The table below lists the linear thermal expansion coefficient at 300 K and density of 11 crystals of space group R3m, all calculated with PET-OMAD-S in UPET.

\begin{tabular}{lrr}
\hline
crystal & linear thermal expansion at 300 K (×10⁻⁶/K) & density (g/cm³) \\
\hline
ZnCdTe2 & 6.91 & 5.8 \\
AlGa3Sb4 & 6.87 & 5.2 \\
GaIn3As3P & 6.00 & 5.3 \\
In4SbAs2P & 5.13 & 5.5 \\
Al3InAs4 & 4.45 & 4.3 \\
Al3GaAs3P & 4.31 & 3.8 \\
InBPN & 4.25 & 5.2 \\
Al3InP4 & 3.42 & 3.1 \\
Al3InSb4 & 3.35 & 4.7 \\
Si7Ge & 2.57 & 2.8 \\
InAlSb2 & 1.46 & 5.0 \\
\hline
\end{tabular}

At the top end for linear thermal expansion coefficient at 300 K is ZnCdTe2 with 6.91 ×10⁻⁶/K. At the bottom is InAlSb2 with 1.46 ×10⁻⁶/K. As a rule, a higher density goes along with a larger linear thermal expansion coefficient at 300 K in this table, though it doesn't hold for every pair.

InAlSb2 doesn't fit that tendency. Its density is higher than that of Al3GaAs3P (5.0 g/cm³ against 3.8 g/cm³), yet its linear thermal expansion coefficient at 300 K is smaller (1.46 ×10⁻⁶/K against 4.31 ×10⁻⁶/K). In4SbAs2P and AlGa3Sb4 are another exception: In4SbAs2P has the higher density (5.5 g/cm³ against 5.2 g/cm³), but its linear thermal expansion coefficient at 300 K is smaller (5.13 ×10⁻⁶/K against 6.87 ×10⁻⁶/K). For the 3 crystals that contain gallium, the mean linear thermal expansion coefficient at 300 K is 5.73 ×10⁻⁶/K. For all the others it is 3.94 ×10⁻⁶/K. Look at Al3InP4 3.42 ×10⁻⁶/K, Al3InAs4 4.45 ×10⁻⁶/K, Al3InSb4 3.35 ×10⁻⁶/K: one element changes down a group, but there is no steady rise or fall in the linear thermal expansion coefficient at 300 K.